## Calculated volume per atom and minimum optical phonon frequency for crystals of space group Cmcm

For 9 crystals of space group Cmcm, SevenNet-l3i5 calculations in SevenNet 0.13.0 yield the volume per atom and minimum optical phonon frequency shown in the table.

| crystal | volume per atom (Å³) | min. optical phonon at Γ (cm⁻¹) |
|---|---|---|
| Co4Pd | 12.08 | 104.59 |
| LaRe2SiC | 16.58 | 78.30 |
| BaSi | 31.97 | 60.99 |
| LuRe2SiC | 15.44 | 41.59 |
| SrCuBiSe3 | 25.62 | 31.04 |
| Ag2SiO3 | 15.47 | 19.48 |
| ZnPtO3 | 10.77 | -31.93 |
| TaSbSe5 | 44.16 | -87.50 |
| SrCuBiO3 | 16.17 | -235.05 |

Across the table, the minimum optical phonon frequency and the volume per atom vary without a clear connection. Co4Pd tops the table in minimum optical phonon frequency with 104.59 cm⁻¹. SrCuBiO3 sits at the bottom with -235.05 cm⁻¹. Averaged over the 3 crystals that contain oxygen, the minimum optical phonon frequency is -82.50 cm⁻¹. The other crystals average 38.17 cm⁻¹.

Read negative entries in this phonon table as imaginary frequencies. Where one appears, the structure does not hold as a stable form.